Below, 14 crystals that contain cobalt are compared by their Young's modulus, transverse speed of sound, volume per atom and density. Every entry is a calculated result, obtained with EAM in LAMMPS 22 Jul 2025. Not all of these crystals are necessarily possible to make. Calculations of this kind cannot show this, and some crystals exist only on paper.

| crystal | Young's modulus (GPa) | transverse speed of sound (km/s) | volume per atom (Å³) | density (g/cm³) |
|---|---|---|---|---|
| CoPdPt (I4mm) | 190.0 | 2.2 | 13.57 | 14.699 |
| CoNi6Pd (P4/mmm) | 185.1 | 2.7 | 11.49 | 9.352 |
| Co2NiCu (R3m) | 177.9 | 2.8 | 11.24 | 8.869 |
| Fe2Co5NiPt8 (I-42m) | 172.6 | 2.0 | 12.83 | 16.383 |
| Co3Ni3Pt (R3m) | 169.3 | 2.4 | 11.55 | 11.257 |
| Co2Cu (C2/m) | 163.8 | 2.6 | 11.35 | 8.847 |
| CoNiPd2 (Pmmm) | 152.5 | 2.3 | 13.15 | 10.429 |
| CoCu2 (C2/m) | 150.7 | 2.5 | 11.58 | 8.893 |
| FeCoNiCu (Pmn2_1) | 147.8 | 2.5 | 11.42 | 8.617 |
| CoCu3 (Pmmm) | 145.5 | 2.5 | 11.65 | 8.891 |
| FeCo6Pt (P4/mmm) | 137.4 | 2.1 | 11.50 | 10.910 |
| Fe2CoNi (P4mm) | 124.6 | 2.3 | 11.37 | 8.374 |
| Fe2CoPt (Cmmm) | 121.3 | 1.9 | 11.92 | 12.737 |
| Fe6Co2Ni3Pt (Pm) | 118.0 | 2.1 | 11.45 | 9.961 |

The transverse speed of sound ranges from 1.9 km/s for Fe2CoPt to 2.8 km/s for Co2NiCu. The table shows a tendency for the density to decrease as the transverse speed of sound increases. The tendency does not hold for CoNi6Pd and Fe2CoNi: CoNi6Pd has the higher transverse speed of sound, 2.7 km/s against 2.3 km/s, but a higher density, 9.352 g/cm³ against 8.374 g/cm³. Averaged over the 6 crystals that contain platinum, the transverse speed of sound is 2.1 km/s. The remaining crystals average 2.5 km/s.